PBEsol calculations in VASP 6.6.1 supply the mean nearest-neighbour distance and work function for the 12 films that contain vanadium of this table.

| crystal | crystal structure | film | mean nearest-neighbour distance (Å) | work function (eV) |
|---|---|---|---|---|
| TiVO4(010) | Cmmm | 13.0 Å | 1.8653 | 5.347 |
| V2N(110) | I4_1/amd | 4.2 Å | 1.8861 | 3.755 |
| VWCN(11-20) | R3m | 9.0 Å | 1.9836 | 4.517 |
| VC(001) | rock salt | 4.1 Å | 1.9881 | 4.026 |
| Ti2VN3(001) | I4/mmm | 12.5 Å | 2.0222 | 3.183 |
| NbVN2(100) | Imm2 | 8.5 Å | 2.0518 | 4.112 |
| Nb2VCN2(110) | I4/mmm | 4.3 Å | 2.0981 | 3.416 |
| V2Co3Si4(111) | – | 9 Å, V at the surface | 2.2933 | 3.346 |
| HfVNiSi2(100) | I-4m2 | 3.7 Å | 2.3958 | 4.012 |
| VWSi4(0001) | – | 8 Å, W at the surface | 2.4688 | 4.449 |
| VReW(001) | – | 13 Å, V at the surface | 2.5516 | 4.569 |
| Hf2VRh(110) | P4/mmm | 9.1 Å | 2.6444 | 4.130 |

The largest mean nearest-neighbour distance is found for Hf2VRh(110) and the smallest for TiVO4(010), with 2.6444 Å and 1.8653 Å. No clear link between the mean nearest-neighbour distance and the work function appears in these data. A near match in mean nearest-neighbour distance (1.8653 Å for TiVO4(010), 1.8861 Å for V2N(110)) comes with a clear gap in work function (5.347 eV against 3.755 eV).